## Computed density of states near the Fermi level and substitution energy for point defects in crystals that contain hafnium

Calculations with PBE in GPAW provided the density of states near the Fermi level and substitution energy of 10 point defects in crystals that contain hafnium, which are listed in the table below.

```
crystal   crystal structure                      defect  DOS within 0.4 eV of the Fermi level (states/eV per atom)  substitution energy (eV)
HfC               rock salt  Sc-doped, cell of 32 atoms                                                       0.15                      0.99
HfTiC2                 Pmmn  Mo-doped, cell of 32 atoms                                                       0.23                      1.29
HfSi2                  Fddd  Ta-doped, cell of 36 atoms                                                       0.30                      0.13
ZrHfN2               P4/mmm  Ta-doped, cell of 32 atoms                                                       0.31                      1.63
HfTiSi4                F222  Ta-doped, cell of 36 atoms                                                       0.33                     −0.08
HfTi2CN2             I4/mmm   V-doped, cell of 30 atoms                                                       0.37                      1.52
HfTi3Si4                 Pm  Sc-doped, cell of 32 atoms                                                       0.42                      0.04
ZrHfW4                F-43m  Mo-doped, cell of 24 atoms                                                       0.51                      1.63
Hf2CuSb3              P-4m2  Pt-doped, cell of 24 atoms                                                       0.53                     −1.00
HfMoC                  P3m1  Zr-doped, cell of 27 atoms                                                       0.62                      0.14
```

Among these crystals, Zr-doped HfMoC has the highest density of states near the Fermi level, at 0.62 states/eV per atom, and Sc-doped HfC the lowest, at 0.15 states/eV per atom. No clear trend connects the substitution energy with the density of states near the Fermi level among these crystals.

Only neutral defects are considered, and their energies assume atoms exchanged with the pure elements.